Crystals of space group Pm that contain sulfur: formation energy, lattice parameter b and volume per atom

We tabulate the formation energy, lattice parameter b and volume per atom for 8 crystals of space group Pm that contain sulfur. Every entry was calculated. The method is r2SCAN, and the program is GPAW 26.7.0.

```
crystal,formation energy (eV/atom),b (Å),volume per atom (Å³)
Sn4Te2SeS,-0.32,4.185,30.251
Sn6Pb2Te2Se5S,-0.44,4.239,29.491
Ge2Sn6Te2Se5S,-0.32,4.085,28.343
Cd4TeSeS2,-0.72,4.318,28.314
Nb2Mo2Se3S3,-0.93,3.347,18.681
Nb2Mo2SeS5,-1.03,3.304,17.703
NaAuH2S2,-0.39,4.413,17.518
Mg2ZnCdS2O2,-1.64,3.701,17.046
```

The volume per atom mostly grows with the formation energy. A few crystals may break this pattern. Compare NaAuH2S2 with Cd4TeSeS2. The formation energy is higher for NaAuH2S2, at -0.39 eV/atom against -0.72 eV/atom. The volume per atom of NaAuH2S2, 17.518 Å³, is nevertheless smaller than that of Cd4TeSeS2, 28.314 Å³. Consider the 3 crystals that contain tin. On average their formation energy is -0.36 eV/atom. The other crystals average -0.94 eV/atom.